For each of 9 crystals that contain oxygen, the workflow calculated the maximum atomic spin moment and density of states near the Fermi level with r2SCAN+rVV10, using VASP. The results are collected in the following table. The geometries entering the workflow had already been relaxed using r2SCAN, not the method of the property calculations.

\begin{tabular}{lrr}
\hline
crystal & max. spin moment of an atom (μB) & DOS within 0.2 eV of the Fermi level (states/eV per atom) \\
\hline
In2NiO4 (I4/mmm) & 1.45 & 0.100 \\
Y3TiO6 (P-62m) & 0.68 & 0.408 \\
LaTiAl2O6 (P4/mmm) & 1.06 & 0.134 \\
CuSnO3 (R32) & 0.65 & 0.500 \\
In2CuSnO6 (P-6m2) & 0.71 & 0.098 \\
BaCuO2 (Pmma) & 0.53 & 0.300 \\
LaSc2TiO6 (R3) & 0.78 & 0.595 \\
Sc2NiO4 (I4/mmm) & 1.58 & 0.093 \\
LiFeO2 (I4\_1/amd) & 4.14 & 0.086 \\
\hline
\end{tabular}

For most pairs of crystals in the table, the one whose maximum atomic spin moment is larger has the lower density of states near the Fermi level. Not every pair fits the tendency. The maximum atomic spin moment of LaSc2TiO6 (0.78 μB) is larger than that of BaCuO2 (0.53 μB), but the density of states near the Fermi level of LaSc2TiO6, 0.595 states/eV per atom, is higher than the 0.300 states/eV per atom found for BaCuO2. A mean maximum atomic spin moment of 0.63 μB is found for the 3 crystals that contain copper, and one of 1.61 μB for the remaining crystals. Looking at the maximum atomic spin moment column, LiFeO2 stands at the top with 4.14 μB, whereas BaCuO2, at 0.53 μB, has the smallest maximum atomic spin moment of the table.

Calculations of this kind do not show whether all of these crystals can be made, and some of them exist only on paper.